## Distance to the site's neighbours, substitution energy and change in volume per atom of sulfur-doped crystals: calculated values

We calculated the distance to the site's neighbours, substitution energy and change in volume per atom of 8 sulfur-doped crystals with PET-MAD-S 1.6, running UPET, and the values are set out in the table below.

```
crystal   crystal structure                                                               defect  mean distance to neighbours (Å)  substitution energy (eV)  change in volume (%)
Hf5Te4                 I4/m                                            S-doped, cell of 27 atoms                             2.70                      -0.9                -1.606
Si2Ge3Sn               P3m1                                            S-doped, cell of 24 atoms                             2.63                       0.4                 0.435
InAlSb2               P-4m2                                            S-doped, cell of 32 atoms                             2.63                      -0.6                -1.688
Ga2SbAs                 R3m                                            S-doped, cell of 28 atoms                             2.57                       0.2                 0.525
Ge                 P6_3/mmc                                            S-doped, cell of 32 atoms                             2.57                       1.3                 1.310
Zr2NbN3               P-3m1                                            S-doped, cell of 24 atoms                             2.51                       2.1                 3.843
TiN                  I4/mmm  S-doped, +0.75% biaxial strain in the (001) plane, cell of 32 atoms                             2.31                       3.0                 1.570
B5As2P3                Imm2                                            S-doped, cell of 30 atoms                             2.01                       0.6                 0.084
```

As a tendency, the change in volume per atom increased along with the substitution energy across the table. An exception was found in S-doped B5As2P3 and S-doped Ga2SbAs. Although the substitution energy was higher for S-doped B5As2P3 (0.6 eV) than for S-doped Ga2SbAs (0.2 eV), the change in volume per atom of S-doped B5As2P3 was smaller: 0.084 % against 0.525 %. The values of the substitution energy spanned the range between S-doped Hf5Te4, with -0.9 eV, and S-doped TiN, with 3.0 eV.